# Debye temperature, band gap and shear modulus of crystals that contain selenium

What we had here were 11 crystals that contain selenium, and for each of them we calculated the Debye temperature, band gap and shear modulus with PBE, using the unnamed code.

| crystal | structure | elastic Debye temperature (K) | band gap (eV) | shear modulus (GPa) |
|---|---|---|---|---|
| In8TeSeS6 | Cm | 178.6 | 1.235 | 13.40 |
| Sn4Se3S5 | R3m | 244.4 | 0.647 | 22.39 |
| Sn2PbTe2Se | P3m1 | 135.0 | 0.219 | 11.06 |
| Zn3Be2Te3Se2 | R3m | 266.0 | 0.821 | 27.80 |
| SnSe | rock salt | 240.5 | 0.000 | 28.66 |
| Ge4Te2SeS | P2/m | 309.1 | 0.224 | 41.76 |
| Li2CdGeSe4 | I-42m | 210.0 | 1.323 | 14.49 |
| Zn3Cd3Se5S | P3m1 | 219.2 | 0.654 | 19.33 |
| MgHgTeSe | R3m | 164.4 | 0.204 | 13.67 |
| CdSn2Te2Se | P3m1 | 172.4 | 0.000 | 16.29 |
| PbSe | rock salt | 197.5 | 0.438 | 27.25 |

There was a rough trend: a higher shear modulus tended to come with a higher Debye temperature. PbSe and Zn3Cd3Se5S were among the cases that broke the trend. With 27.25 GPa, PbSe had a shear modulus that was higher than the 19.33 GPa of Zn3Cd3Se5S, and still its Debye temperature of 197.5 K was lower than the 219.2 K of Zn3Cd3Se5S.